For 12 single layers, the ionisation energy and electron affinity were calculated with PBE. The calculations were run in GPAW, and the results are collected in the table. Prior to these calculations, the structures were relaxed with PBEsol.

```
crystal      ionisation energy (eV)  electron affinity (eV)
GaSbS3                         5.93                     4.7
Zr2SeS3                        5.93                     5.3
NbReS4                         5.75                     4.4
WS2                            5.70                     3.8
Zr2Hf2Se5S3                    5.68                     5.1
GaIn5Te4Se2                    5.48                     3.9
GaIn5Te5Se                     5.47                     4.2
HfSe2                          5.44                     4.9
HfPtSe2S2                      5.42                     4.9
MoCl3                          5.32                     4.8
Sc2Sb2Te3S3                    5.01                     4.1
WGeTe3                         4.32                     4.2
```

Of all crystals in the table, WS2 has the smallest electron affinity (3.8 eV) and Zr2SeS3 the largest (5.3 eV). Between electron affinity and ionisation energy, no clear connection can be made out for these crystals. The mean electron affinity is 4.1 eV for the 4 crystals that contain tellurium and 4.7 eV for all others.